Data set: band gap, volume per atom and density of crystals that contain chlorine

We calculate the band gap, volume per atom and density of 8 crystals that contain chlorine with PBE, running the unnamed code, and collect the results in this table. The formula alone fixes the mean atomic mass, so this column is not a calculated result.

| crystal | structure | band gap (eV) | volume per atom (Å³) | mean atomic mass (u) | density (g/cm³) |
|---|---|---|---|---|---|
| Ga2Cl3 | P-3m1 | 0.0 | 27.3 | 49.16 | 2.99 |
| Ag3BrCl2 | P6/mmm | 0.0 | 24.0 | 79.07 | 5.47 |
| Hf2Cl | rutile | 0.0 | 20.6 | 130.81 | 10.56 |
| CuCl | wurtzite | 0.6 | 20.0 | 49.50 | 4.12 |
| Rb2InAgCl6 | Fm-3m | 1.0 | 29.4 | 60.63 | 3.42 |
| Mg2NCl | R-3m | 2.2 | 14.3 | 24.52 | 2.84 |
| Rb2ClF | R-3m | 4.8 | 30.0 | 56.35 | 3.12 |
| KCl | NiAs type | 5.0 | 32.6 | 37.27 | 1.90 |

Crystals with a larger band gap mostly have a lower density. CuCl breaks the pattern relative to Ga2Cl3. Its band gap is larger (0.6 eV against 0.0 eV), while its density is higher (4.12 g/cm³ against 2.99 g/cm³).